The entries in the table are the elastic constant C13 and volume per atom of 6 crystals of two elements, computed with rVV10 in Quantum ESPRESSO 7.5.

```
crystal  structure  C13 (GPa)  volume per atom (Å³)
GeS2      P4_2/nmc      17.15                22.546
MoTe2     P6_3/mmc      13.95                26.755
MoS2      P6_3/mmc      12.92                18.492
BN             R3m      -0.91                 9.052
GaP       P6_3/mmc       2.84                25.280
AlN          P-6m2      21.37                12.935
```

The highest elastic constant C13 in the table belongs to AlN (21.37 GPa), the lowest to BN (-0.91 GPa). Between the elastic constant C13 and the volume per atom there is no clear relation in this table.